The table lists the transverse speed of sound, longitudinal speed of sound, Young's modulus and bulk modulus of 13 crystals of space group Cmmm that contain palladium, calculated with MACE-MPA-0 in MACE 0.3.16.

```
crystal,transverse speed of sound (km/s),longitudinal speed of sound (km/s),Young's modulus (GPa),bulk modulus (GPa)
Ni3PdSi8,2.6,6.2,90.8,147.98
SrPd4Pt,2.1,4.0,120.4,104.46
LaNiPd4,2.2,4.3,122.1,117.62
LaNi2Pd3,2.3,4.5,127.1,118.57
SrPd3Pt2,2.1,4.0,130.5,116.13
Fe4PdRu,2.3,5.3,136.7,184.39
LaNi4Pd,2.5,4.7,139.4,116.59
TiNbPd14,2.5,4.9,180.4,172.67
Ni3Pd,3.0,5.7,228.2,197.17
Fe2Ni9Pd,3.2,6.0,236.0,202.07
CoNi2Pd,3.1,5.7,236.5,194.11
Co3Pd,3.2,5.8,256.6,184.59
Co2NiPd,3.3,5.9,267.1,194.56
```

Young's modulus and transverse speed of sound tend to rise together, with a higher Young's modulus mostly paired with a higher transverse speed of sound. Exceptions exist. For SrPd3Pt2, the Young's modulus is 130.5 GPa and the transverse speed of sound 2.1 km/s, for Ni3PdSi8 they are 90.8 GPa and 2.6 km/s, so the Young's modulus of SrPd3Pt2 is higher while its transverse speed of sound is lower. The mean Young's modulus is 253.4 GPa among the 3 crystals that contain cobalt and 151.2 GPa among the rest. Co2NiPd has the highest Young's modulus, 267.1 GPa, and Ni3PdSi8 the lowest, 90.8 GPa.